Calculated values: electron mean free paths at 300 K of crystals that contain molybdenum

For 13 crystals that contain molybdenum, the electron mean free paths at 300 K given below were calculated with PBEsol using the unnamed plane-wave code. The column for mean atomic mass reflects only the formula of each crystal, not any calculated property.

```
crystal	structure	mean atomic mass (u)	electron mean free path at 300 K (nm)
Ti3Al2MoN2	P3m1	40.2	8
Nb2Mo2CN3	P3m1	54.0	9
Ti2AlMo	P4/mmm	54.7	5
V3Mo	Cmcm	62.2	3
MoGe2	I4/mmm	80.4	13
MoGe	WC type	84.3	14
Nb2Mo	P-3m1	93.9	8
Nb5Mo3	P4/mmm	94.0	11
ZrMo2	cubic Laves	94.4	9
NbMo	P2_1/m	94.4	14
HfMoC	P3m1	95.5	2
TaMo	P4/mmm	138.4	13
IrRuWMo	Pmmm	143.3	7
```

In these crystals, the electron mean free path at 300 K and the mean atomic mass do not appear to be related in any clear way.